Survey of density and volume per atom across crystals that contain aluminium

The following 11 crystals that contain aluminium were calculated with PBE. The program was VASP. The table shows their density and volume per atom. The mean atomic mass depends only on the formula. It is therefore not an outcome of the calculations.

| crystal | mean atomic mass (u) | density (g/cm³) | volume per atom (Å³) |
|---|---|---|---|
| AlCoNi6 (P4/mmm) | 54.76 | 8.17 | 11.1 |
| Zn3Al2GaTl3O12 (Cm) | 53.57 | 7.17 | 12.4 |
| AlW (R-3m) | 105.41 | 11.10 | 15.8 |
| Ta2AlGe (Immm) | 115.38 | 11.34 | 16.9 |
| AlCo2Ag2Bi (P3m1) | 94.93 | 8.51 | 18.5 |
| AlSn2N (P6_3/mmc) | 69.60 | 6.04 | 19.1 |
| AlIn2P3 (P-3m1) | 58.26 | 4.95 | 19.6 |
| Al2GaAs3 (Imm2) | 58.08 | 4.08 | 23.6 |
| Al2GaIn3AsP5 (Cm) | 58.16 | 4.04 | 23.9 |
| AlGaSbAs (R3m) | 73.35 | 4.56 | 26.7 |
| AlIn4Sb4As (Imm2) | 104.82 | 5.16 | 33.8 |

- On the whole, the density is lower where the volume per atom is larger. This is a tendency, not a law.
- Compare Ta2AlGe and AlCoNi6. The volume per atom of Ta2AlGe is larger, at 16.9 Å³ against 11.1 Å³. Yet its density is higher: 11.34 g/cm³ against 8.17 g/cm³.
- Ta2AlGe is denser than AlCoNi6 despite a larger volume per atom. Its atoms weigh 115.38 u on average, whereas those of AlCoNi6 weigh 54.76 u. The greater mass explains the higher density.
- Another exception appears when AlIn4Sb4As is compared with Al2GaAs3. AlIn4Sb4As has a larger volume per atom (33.8 Å³ against 23.6 Å³). Its density is still higher (5.16 g/cm³ against 4.08 g/cm³).
- For AlIn4Sb4As, the mean atomic mass is 104.82 u. For Al2GaAs3, it is 58.08 u. This difference outweighs the larger volume per atom of AlIn4Sb4As. As a result, AlIn4Sb4As is the denser crystal.
- Of all entries, Ta2AlGe has the highest density (11.34 g/cm³). At the other end stands Al2GaIn3AsP5, with 4.04 g/cm³.

Calculations of this kind do not show whether all of these crystals can be made. Some of them exist only on paper.